Density of states near the Fermi level, maximum shift of a host atom, outward shift of the neighbours and defect formation energy for a set of aluminium vacancies in crystals that contain aluminium

Listed here are 7 aluminium vacancies in crystals that contain aluminium together with their density of states near the Fermi level, maximum shift of a host atom, outward shift of the neighbours and defect formation energy, each obtained from a PBE calculation in VASP 6.6.1.

| crystal | crystal structure | defect | DOS within 0.4 eV of the Fermi level (states/eV per atom) | max. shift of a host atom (Å) | mean outward shift of neighbours (Å) | defect formation energy (eV) |
|---|---|---|---|---|---|---|
| Al3Pt2 | P-3m1 | Al vacancy (6-fold site), cell of 29 atoms | 0.23 | 0.040 | −0.034 | 2.15 |
| TaNbAl6 | P4/mmm | Al vacancy (next to 8 Al and 4 Ta), cell of 31 atoms | 0.30 | 0.060 | −0.028 | 2.08 |
| Al5CuWMo | P4/mmm | Al vacancy (next to 6 Al, 2 Cu, 2 Mo and 2 W), cell of 31 atoms | 0.36 | 0.167 | −0.061 | 2.94 |
| ZnAl6 | R-3m | Al vacancy (site 1 of 3), cell of 27 atoms | 0.39 | 0.082 | −0.036 | 0.64 |
| TiAl6W | C2/m | Al vacancy (next to 8 Al, 3 Ti and 1 W), cell of 23 atoms | 0.40 | 0.166 | −0.045 | 2.08 |
| LiYAlSi2 | Imm2 | Al vacancy, cell of 34 atoms | 0.44 | 0.087 | −0.062 | 1.13 |
| TiAl2 | Cmmm | Al vacancy (site 3 of 3), cell of 35 atoms | 0.57 | 0.062 | −0.010 | 1.76 |

The maximum shift of a host atom and the outward shift of the neighbours tend to move in opposite directions: a larger maximum shift of a host atom usually comes with a smaller outward shift of the neighbours. For the Al vacancy in TiAl2 (maximum shift of a host atom 0.062 Å, outward shift of the neighbours −0.010 Å) and the Al vacancy in Al3Pt2 (maximum shift of a host atom 0.040 Å, outward shift of the neighbours −0.034 Å), the tendency fails: the larger maximum shift of a host atom belongs to the Al vacancy in TiAl2, yet its outward shift of the neighbours is larger. These are neutral defects, and the energies assume that atoms are exchanged with the pure elements.